For 8 crystals of space group Fm-3m that contain oxygen, lattice parameter a and band gap were computed. The method was optB88-vdW, and the program was SIESTA 5.4.2. The table shows the results.

```
crystal	a (Å)	band gap (eV)
Sr2NbInO6	8.249	3.5
Sr2NbGaO6	7.971	3.2
Sr2LaNbO6	8.647	3.0
Sr2NbAlO6	7.855	2.9
BaSrTi2O6	7.951	1.8
NaLaTa2O6	8.041	0.0
CsLaTa2O6	8.191	0.0
KLaTa2O6	8.075	0.0
```

Going down the group, the band gap rises steadily: Sr2NbAlO6 2.9 eV, Sr2NbGaO6 3.2 eV, Sr2NbInO6 3.5 eV. Sorting by lattice parameter a gives no clear order in the band gap. For the 3 crystals that contain tantalum, the band gap averages 0.0 eV. For the remaining crystals it averages 2.9 eV.